## Crystals that contain zinc, calculated density and mean nearest-neighbour distance

The table holds density and mean nearest-neighbour distance for 18 crystals that contain zinc. The values come from PET-MAD-S 1.6 calculations run in UPET 0.3.1. No calculation lies behind the mean atomic mass. The formula fixes it.

```
crystal        structure  mean atomic mass (u)  density (g/cm³)  mean nearest-neighbour distance (Å)
ZnF2              rutile                  34.5             4.96                                2.018
MgZn3O4               Cm                  35.6             5.00                                1.966
ZnSiP2              P3m1                  38.9             3.37                                2.250
Rb4SrMgZn2F12     I4/mmm                  40.6             4.42                                2.199
VZn2BAs4             I-4                  61.5             5.19                                2.218
ZnAl2P2I2             C2                  62.2             3.78                                2.413
Ba2ZnN2           I4/mmm                  73.6             5.46                                2.129
ZnBeCd2Se4            Pm                  76.9             5.29                                2.399
HfVZn6            P4/mmm                  77.7             8.80                                2.688
Zn4TeSe3           P-43m                  78.3             5.39                                2.489
Zn2Cd2TeSeS2          Pm                  78.3             5.13                                2.461
Mg3Zn3Te5Se         P3m1                  82.2             4.55                                2.658
ZnHgSeS              R3m                  94.3             6.43                                2.420
ZnHg2N2           I4/mmm                  98.9            10.79                                2.082
ZnHg4S5              R3m                 102.8             6.90                                2.487
ZnCdSn2Sb4           I-4                 112.8             5.65                                2.718
ZnCd3Te4              Cm                 114.1             5.67                                2.751
ZnPb2Te3          I4/mmm                 143.8             7.49                                2.900
```

Mean nearest-neighbour distance ranges from 1.966 Å for MgZn3O4 to 2.900 Å for ZnPb2Te3. On the whole, sorting by mean atomic mass also sorts by mean nearest-neighbour distance, with some departures. ZnHg2N2 and ZnAl2P2I2 do not fit. The mean atomic mass is higher for ZnHg2N2 (98.9 u against 62.2 u), while the mean nearest-neighbour distance of ZnHg2N2 is smaller (2.082 Å against 2.413 Å).

Caution: not every crystal here is known to be makeable, and some exist only on paper.